Computed band gaps for crystals of space group Cm that contain oxygen

Calculation setup: mBJ, code VASP. The table gives band gaps for 11 crystals of space group Cm that contain oxygen. All calculations use structures relaxed previously with PBE. Unlike the other columns, mean atomic mass follows from the formula and was not calculated.

```json
[
  {"crystal": "MgGeO3", "band gap (eV)": 1.4, "mean atomic mass (u)": 29.0},
  {"crystal": "Zn4CdO5", "band gap (eV)": 2.1, "mean atomic mass (u)": 45.4},
  {"crystal": "Zn3Ga2GeO8", "band gap (eV)": 2.6, "mean atomic mass (u)": 38.3},
  {"crystal": "Rb6AlTlO6", "band gap (eV)": 2.9, "mean atomic mass (u)": 60.0},
  {"crystal": "Ba3Ti2SnO9", "band gap (eV)": 3.3, "mean atomic mass (u)": 51.4},
  {"crystal": "Ga3InO6", "band gap (eV)": 3.4, "mean atomic mass (u)": 42.0},
  {"crystal": "Mg4CdO5", "band gap (eV)": 3.6, "mean atomic mass (u)": 29.0},
  {"crystal": "ZrHf2GeO8", "band gap (eV)": 4.1, "mean atomic mass (u)": 54.1},
  {"crystal": "Sc2GaInO6", "band gap (eV)": 4.7, "mean atomic mass (u)": 37.0},
  {"crystal": "Y3AlO6", "band gap (eV)": 5.3, "mean atomic mass (u)": 39.0},
  {"crystal": "Al3GaO6", "band gap (eV)": 5.5, "mean atomic mass (u)": 24.7}
]
```

Of all entries, Al3GaO6 has the largest band gap, at 5.5 eV. MgGeO3 has the smallest, at 1.4 eV. Knowing the band gap of a crystal here tells you little about its mean atomic mass. Mean band gap: 4.6 eV for the 3 crystals that contain aluminium, 3.1 eV for the remaining ones.